# Minimum direct gaps of crystals of three elements

This table gives minimum direct gaps for 8 crystals of three elements. The values are not measured. They were calculated with revPBE+D3, using SIESTA 5.4.2. All structures had first been relaxed with PBE. The properties were then calculated with another method. The mean atomic mass in the table is not a result of the calculations. It follows directly from the chemical formula.

```json
[
  {"crystal": "GaAlN2 (P3m1)", "minimum direct gap (eV)": 2.7, "mean atomic mass (u)": 31.2},
  {"crystal": "BaZnO2 (P3_121)", "minimum direct gap (eV)": 2.5, "mean atomic mass (u)": 58.7},
  {"crystal": "LiPS3 (C2/m)", "minimum direct gap (eV)": 2.1, "mean atomic mass (u)": 26.8},
  {"crystal": "Cd5Se2S3 (R3m)", "minimum direct gap (eV)": 0.8, "mean atomic mass (u)": 81.6},
  {"crystal": "GeSnO4 (Pmn2_1)", "minimum direct gap (eV)": 0.6, "mean atomic mass (u)": 42.6},
  {"crystal": "GeSnO4 (P2_1/c)", "minimum direct gap (eV)": 0.6, "mean atomic mass (u)": 42.6},
  {"crystal": "GaAlSb2 (Cm)", "minimum direct gap (eV)": 0.5, "mean atomic mass (u)": 85.1},
  {"crystal": "ZnSiSb2 (I-42d)", "minimum direct gap (eV)": 0.4, "mean atomic mass (u)": 84.2}
]
```

When the crystals are compared by minimum direct gap, those with a larger minimum direct gap mostly have a lower mean atomic mass. The tendency does not hold for BaZnO2 and GeSnO4 (Pmn2_1). For BaZnO2, the minimum direct gap is 2.5 eV and the mean atomic mass is 58.7 u. For GeSnO4 (Pmn2_1), they are 0.6 eV and 42.6 u. So BaZnO2 has the larger minimum direct gap but the higher mean atomic mass. GaAlN2 has the largest minimum direct gap, 2.7 eV. ZnSiSb2 has the smallest, 0.4 eV.